Calculated band gap, electron affinity and ionisation energy of 7 films with (001) faces that contain silicon (HSE06@PBE, GPAW 26.7.0). Geometries come from a prior relaxation with PBEsol.

| crystal | crystal structure | film | band gap (eV) | electron affinity (eV) | ionisation energy (eV) |
|---|---|---|---|---|---|
| ZnSiO3(001) | C2/m | 11.0 Å | 4.80 | 4.3 | 9.07 |
| SiO2(001) | C2/c | 10.3 Å | 3.88 | 4.2 | 8.03 |
| Si5S2O8(001) | – | 9 Å, S at the surface | 4.20 | 3.7 | 7.91 |
| MgSiO3(001) | C2/c | 7.4 Å | 4.86 | 2.4 | 7.27 |
| Si(001) | C2/m | 7.9 Å, H-capped | 1.72 | 3.6 | 5.36 |
| SiGe4(001) | C2/m | 8.5 Å, H-capped | 2.03 | 3.2 | 5.21 |
| Zr3Si3Se4O8(001) | – | 8 Å, Se at the surface | 1.24 | 3.8 | 5.02 |

The ionisation energy is highest for ZnSiO3(001) (9.07 eV) and lowest for Zr3Si3Se4O8(001) (5.02 eV). Ionisation energy and band gap tend to rise together. The trend does not hold for SiO2(001) and MgSiO3(001). SiO2(001) has the higher ionisation energy, 8.03 eV against 7.27 eV, but its band gap is smaller, 3.88 eV against 4.86 eV.